### Worked example: density, formation energy and minimum direct gap of crystals that contain boron

This table gives calculated values of density, formation energy and minimum direct gap for 7 crystals that contain boron. The calculations were done with PBEsol in the unnamed plane-wave code. The mean atomic mass in the table is not a result of the calculations. It follows directly from the chemical formula.

```
crystal,density (g/cm³),mean atomic mass (u),formation energy (eV/atom),minimum direct gap (eV)
BPO4 (I-4),2.7,17.6,-2.3880,7.533
ScB2N3 (Cmc2_1),3.8,18.1,-1.1047,0.859
Ba3B2As4 (P2_12_12_1),4.5,81.5,-0.5644,1.396
InCu2BS4 (I-4),4.6,47.6,-0.4466,1.202
AlGaBP3 (P3m1),3.2,33.4,-0.2366,1.067
Ga7BAs8 (Pm),5.4,68.6,-0.2297,0.370
Al2GaB3P6 (P3m1),3.0,28.5,-0.1957,0.692
```

As a rule, crystals with a larger minimum direct gap have a lower formation energy, though there are exceptions. Compare InCu2BS4 with ScB2N3. Although InCu2BS4 has the larger minimum direct gap of the two (1.202 eV and 0.859 eV), its formation energy of -0.4466 eV/atom is higher than the -1.1047 eV/atom of ScB2N3. The minimum direct gap ranges from 0.370 eV for Ga7BAs8 up to 7.533 eV for BPO4. The mean minimum direct gap is 3.097 eV for the 3 crystals that contain phosphorus, and 0.957 eV for those that do not.